## Computed density, effective electron mass and effective hole mass for crystals that contain lanthanum

Below are calculated values for 7 crystals that contain lanthanum. The table gives the density, effective electron mass and effective hole mass, computed with LDA in VASP. The mean atomic mass comes from the formula, not from the calculations.

<table>
<tr><th>crystal</th><th>mean atomic mass (u)</th><th>density (g/cm³)</th><th>electron mass (mₑ)</th><th>hole mass (mₑ)</th></tr>
<tr><td>La2LuAlO6 (C2/m)</td><td>58</td><td>7.8</td><td>1.060</td><td>1.330</td></tr>
<tr><td>LiLa4CuO8 (Cmmm)</td><td>54</td><td>7.2</td><td>2.883</td><td>1.679</td></tr>
<tr><td>LaLuAl2O6 (Imm2)</td><td>46</td><td>7.6</td><td>0.877</td><td>0.982</td></tr>
<tr><td>La2LuYO6 (Pm)</td><td>64</td><td>7.6</td><td>1.259</td><td>3.972</td></tr>
<tr><td>LaScO3 (R-3c)</td><td>46</td><td>6.0</td><td>1.063</td><td>0.810</td></tr>
<tr><td>La2ScAlO6 (P4/mmm)</td><td>45</td><td>6.4</td><td>0.559</td><td>0.732</td></tr>
<tr><td>La2I3Br3 (Amm2)</td><td>112</td><td>5.8</td><td>1.011</td><td>0.671</td></tr>
</table>

Crystals with a larger effective hole mass mostly have a higher density as well. An exception to the trend: LiLa4CuO8 has a larger effective hole mass than LaLuAl2O6 (1.679 mₑ against 0.982 mₑ), but a lower density (7.2 g/cm³ against 7.6 g/cm³).

The volumes here come from LDA, which usually underestimates them slightly. The densities are therefore slightly too high.